Substitution energy and maximum gap near the Fermi level of hydrogen-doped crystals that contain oxygen

This table gives substitution energy and maximum gap near the Fermi level for 16 hydrogen-doped crystals that contain oxygen. They were computed in the unnamed plane-wave code at the r2SCAN level.

| crystal | crystal structure | defect | substitution energy (eV) | max. gap near the Fermi level (eV) |
|---|---|---|---|---|
| Li2O | antifluorite | H-doped, cell of 48 atoms | 8.0 | 5.5 |
| MgAl2O4 | Cmcm | H-doped, cell of 70 atoms | 7.9 | 4.4 |
| SrSiO3 | C2/c | H-doped, cell of 30 atoms | 7.4 | 5.3 |
| Si2N2O | Cmc2_1 | H-doped, cell of 60 atoms | 7.0 | 3.1 |
| Ca2SiO4 | I4/mmm | H-doped, cell of 35 atoms | 7.0 | 4.3 |
| Y2Si2O7 | P2_1/m | H-doped, cell of 44 atoms | 6.9 | 3.5 |
| ZrSiO4 | I4_1/amd | H-doped, cell of 36 atoms | 6.7 | 4.3 |
| ThO2 | fluorite | H-doped, cell of 24 atoms | 6.5 | 4.5 |
| MgZnGe2O6 | R3 | H-doped, cell of 40 atoms | 6.1 | 3.8 |
| In2Si2O7 | Fd-3m | H-doped, cell of 44 atoms | 5.9 | 2.9 |
| Ca2SnO4 | Pbam | H-doped, cell of 56 atoms | 5.7 | 3.5 |
| NaLiNb2O6 | R3 | H-doped, cell of 40 atoms | 4.9 | 3.2 |
| Zn4SiSnO8 | F-43m | H-doped, cell of 56 atoms | 4.8 | 2.0 |
| GeSnO4 | P2/c | H-doped, cell of 24 atoms | 4.8 | 2.6 |
| TaNbO5 | Pm | H-doped, cell of 28 atoms | 4.1 | 2.4 |
| LiNbO3 | R3c | H-doped, cell of 70 atoms | 2.5 | 3.9 |

Where the maximum gap near the Fermi level is larger, the substitution energy is mostly higher too. Compare H-doped LiNbO3 and H-doped In2Si2O7: the maximum gap near the Fermi level is 3.9 eV for H-doped LiNbO3 and 2.9 eV for H-doped In2Si2O7, while the substitution energy is 2.5 eV and 5.9 eV. So the crystal with the larger maximum gap near the Fermi level here has the lower substitution energy. The mean substitution energy is 3.8 eV for the 3 crystals that contain niobium and 6.5 eV for the others.

Defect energies are for neutral defects, with atoms exchanged with the pure elements.